**Crystals that contain silicon: volume per atom and formation energy**

Consider 13 crystals that contain silicon. For each of them, volume per atom and formation energy were calculated with PET-OMAD-S, using UPET 0.3.1, and the results are collected in the table.

| crystal | volume per atom (Å³) | formation energy (eV/atom) |
|---|---|---|
| Ca4SiI4 (P-43m) | 41.5 | -1.00 |
| HfSi4PbN8 (Pm) | 12.3 | -0.77 |
| ScCuSi (P-62m) | 15.1 | -0.73 |
| ScHfSi (P6_3/mmc) | 18.0 | -0.57 |
| TiIrSi2 (Pmc2_1) | 13.9 | -0.57 |
| Ca2GaSi (Amm2) | 24.2 | -0.55 |
| CaAu2Si2 (I4/mmm) | 18.5 | -0.54 |
| Ir3RuSi8 (Cmmm) | 15.1 | -0.51 |
| Si5Ge3 (Pm) | 20.9 | 0.01 |
| Si3Ge2 (Imm2) | 21.0 | 0.01 |
| BSi2Sb (I-42d) | 18.2 | 0.11 |
| Si3Ge4Sn8Pb (P3m1) | 28.9 | 0.15 |
| W2Si3 (Fmmm) | 14.3 | 0.20 |

Within this table, formation energy and volume per atom show no clear relation. Reading down the column, Ca4SiI4 has the largest volume per atom, 41.5 Å³, and HfSi4PbN8 the smallest, 12.3 Å³. If only the 3 crystals that contain calcium are taken, the mean volume per atom is 28.1 Å³. Without them it is 17.8 Å³.